Crystals that contain palladium: volume per atom and maximum atomic spin moment

We run VASP with PBEsol on 10 crystals that contain palladium and report their calculated volume per atom and maximum atomic spin moment in the table.

| crystal | structure | volume per atom (Å³) | max. spin moment of an atom (μB) |
|---|---|---|---|
| Co3Pd | P4/mmm | 11.54 | 1.732 |
| Co6PdPt | P4/mmm | 11.64 | 1.764 |
| FeNi2Pd | P4/mmm | 11.79 | 2.986 |
| Co3Pd2 | C2/m | 12.23 | 1.809 |
| Ni2PdPt | Cmmm | 12.70 | 0.712 |
| CoPd | P3m1 | 12.71 | 1.947 |
| CoNiPdPt | Pmmm | 12.77 | 1.909 |
| MnNi2Pd2Pt3 | Cmmm | 13.56 | 3.432 |
| CrPd3 | Cu3Au type | 14.09 | 2.708 |
| MnPd6Pt | P4/mmm | 14.48 | 3.815 |

The table places MnPd6Pt at the top in volume per atom, with 14.48 Å³, and Co3Pd at the bottom, with 11.54 Å³. A larger maximum atomic spin moment tends to go with a larger volume per atom in this set. One exception involves FeNi2Pd and CoNiPdPt. The maximum atomic spin moment of FeNi2Pd is larger (2.986 μB against 1.909 μB), but its volume per atom is smaller (11.79 Å³ against 12.77 Å³). The mean volume per atom reaches 12.18 Å³ among the 5 crystals that contain cobalt and 13.32 Å³ among the rest.